Maximum shift of a host atom and outward shift of the neighbours of scandium vacancies from calculation

Calculated maximum shift of a host atom and outward shift of the neighbours of 9 scandium vacancies are collected in the table. All values were obtained with r2SCAN in the unnamed code.

| crystal | crystal structure | defect | max. shift of a host atom (Å) | mean outward shift of neighbours (Å) |
|---|---|---|---|---|
| Sc4Ir7Si6 | Im-3m | Sc vacancy, cell of 33 atoms | 0.094 | -0.05 |
| ScAlN2 | P4/mmm | Sc vacancy, cell of 31 atoms | 0.074 | 0.04 |
| Sc2Se3 | R-3 | Sc vacancy (site 2 of 3), cell of 39 atoms | 0.073 | 0.06 |
| Ba2ScPbO6 | Fm-3m | Sc vacancy, cell of 39 atoms | 0.163 | 0.10 |
| ScN | rock salt | Sc vacancy, cell of 31 atoms | 0.129 | 0.13 |
| ScC | rock salt | Sc vacancy, cell of 53 atoms | 0.139 | 0.14 |
| Sc4AlInN6 | C2/m | Sc vacancy (site 2 of 2), cell of 47 atoms | 0.199 | 0.15 |
| Sc8ZrN6 | R-3 | Sc vacancy (6-fold site), cell of 29 atoms | 0.166 | 0.16 |
| Sc3GeN2 | P6_3/mmc | Sc vacancy (6-fold site), cell of 35 atoms | 0.167 | 0.16 |

The outward shift of the neighbours mostly increases together with the maximum shift of a host atom. The trend does not hold for the Sc vacancy in Sc4Ir7Si6 and the Sc vacancy in Sc2Se3. Although the maximum shift of a host atom of the Sc vacancy in Sc4Ir7Si6 is larger (0.094 Å compared with 0.073 Å), its outward shift of the neighbours is smaller, at -0.05 Å against 0.06 Å.